# Minimum direct gaps of crystals that contain oxygen

The following table gives the minimum direct gaps of 7 crystals that contain oxygen, as calculated with PBEsol in GPAW. Structural relaxation had been carried out separately, with PBE, prior to these calculations. Unlike the other columns, the mean atomic mass was derived from the formula of each crystal rather than calculated.

```
crystal,structure,mean atomic mass (u),minimum direct gap (eV)
K2TaNbO6,Fm-3m,44.80,1.705
CsNbO3,cubic perovskite,54.76,1.303
BaCaYTaO6,F-43m,54.33,3.301
BaZrHfSnO6,R3m,62.17,3.241
NbNO,I4_1md,40.97,1.433
Sc2ZrGeO7,Cmc2_1,33.25,1.811
TiGeO3,Amm2,33.70,2.346
```

Within this set of crystals, the minimum direct gap and the mean atomic mass showed no clear connection. The 3 crystals that contain niobium had a mean minimum direct gap of 1.480 eV, against 2.675 eV for the others. Among these crystals, CsNbO3 had the smallest minimum direct gap (1.303 eV) and BaCaYTaO6 the largest (3.301 eV).